The table below holds 18 point defects in crystals that contain silicon. Its columns give the maximum shift of a host atom and maximum gap near the Fermi level. The values come from calculations with PBE in GPAW 26.7.0.

| crystal | crystal structure | defect | max. shift of a host atom (Å) | max. gap near the Fermi level (eV) |
|---|---|---|---|---|
| SiGe | wurtzite | Si-on-Ge antisite, cell of 48 atoms | 0.045 | 0.4 |
| Si7Ge | R3m | Si vacancy (site 2 of 7), cell of 31 atoms | 0.847 | 0.3 |
| Si5Ge | P3m1 | Si vacancy (site 9 of 10), cell of 47 atoms | 0.841 | 0.4 |
| Si4Ge | R3m | Li interstitial, cell of 31 atoms | 0.099 | 0.5 |
| SiO2 | I-42d | Si vacancy, +1% biaxial strain in the (001) plane, cell of 23 atoms | 0.207 | 4.4 |
| Si3Ge3N8 | P-6 | Si-on-Ge antisite, cell of 28 atoms | 0.095 | 3.0 |
| Si11Sn | Cm | Si vacancy (site 11 of 11), cell of 35 atoms | 2.092 | 0.3 |
| SiGe5N8 | R-3m | O interstitial, cell of 29 atoms | 0.632 | 1.3 |
| Ge2SiN4 | Cc | Ge-on-Si antisite, cell of 28 atoms | 0.106 | 2.2 |
| Si2GeN4 | Cc | Ge-on-Si antisite (site 1 of 2), cell of 28 atoms | 0.103 | 3.0 |
| Sc2Si2O7 | C2/m | Si-on-Sc antisite, cell of 33 atoms | 0.727 | 4.3 |
| Si11Ge | C2 | Li interstitial, cell of 37 atoms | 0.088 | 0.6 |
| GeSiC2 | P-4m2 | Si-on-C antisite, cell of 32 atoms | 0.254 | 0.9 |
| Si5GeN8 | Pm | Ge-on-Si antisite (site 2 of 5), cell of 28 atoms | 0.095 | 3.8 |
| SiGe4 | C2/m | Si-on-Ge antisite (site 4 of 4), cell of 30 atoms | 0.046 | 0.3 |
| SiGeS4 | I-4 | Si-on-S antisite, cell of 30 atoms | 0.786 | 1.3 |
| Si3N4 | P6_3/m | Si interstitial, cell of 29 atoms | 0.279 | 1.8 |
| Si5SnC6 | P3m1 | C-on-Si antisite (site 1 of 5), cell of 36 atoms | 0.231 | 0.7 |

The maximum shift of a host atom and the maximum gap near the Fermi level show no clear relation in this table.